### Crystals that contain indium: Poisson's ratio, estimated Vickers hardness and bulk modulus

The table lists the Poisson's ratio, estimated Vickers hardness and bulk modulus of 7 crystals that contain indium. All values were calculated with PET-OMAD-S in UPET 0.3.1.

```json
[
  {"crystal": "AlIn2BSb2As2 (Amm2)", "Poisson's ratio": 0.2990, "estimated Vickers hardness (GPa)": 4, "bulk modulus (GPa)": 58.59},
  {"crystal": "Al2In2As3P (Pmm2)", "Poisson's ratio": 0.2979, "estimated Vickers hardness (GPa)": 4, "bulk modulus (GPa)": 63.35},
  {"crystal": "Al3GaIn8P12 (P1)", "Poisson's ratio": 0.2964, "estimated Vickers hardness (GPa)": 5, "bulk modulus (GPa)": 70.12},
  {"crystal": "In6As5P (P3m1)", "Poisson's ratio": 0.2937, "estimated Vickers hardness (GPa)": 4, "bulk modulus (GPa)": 55.11},
  {"crystal": "Al2InAs3 (Imm2)", "Poisson's ratio": 0.2877, "estimated Vickers hardness (GPa)": 5, "bulk modulus (GPa)": 62.10},
  {"crystal": "Al4GaInAs2P4 (C2)", "Poisson's ratio": 0.2827, "estimated Vickers hardness (GPa)": 6, "bulk modulus (GPa)": 74.34},
  {"crystal": "Ga3InB2As6 (P3m1)", "Poisson's ratio": 0.2709, "estimated Vickers hardness (GPa)": 6, "bulk modulus (GPa)": 73.79}
]
```

Where the estimated Vickers hardness is higher, the Poisson's ratio is usually lower. An exception is Al3GaIn8P12. Its estimated Vickers hardness is higher than that of In6As5P (5 GPa against 4 GPa), but its Poisson's ratio is higher: 0.2964 against 0.2937. AlIn2BSb2As2 has the highest Poisson's ratio, at 0.2990, and Ga3InB2As6 the lowest, at 0.2709. The mean Poisson's ratio is 0.2833 over the 3 crystals that contain gallium and 0.2946 over the remaining ones.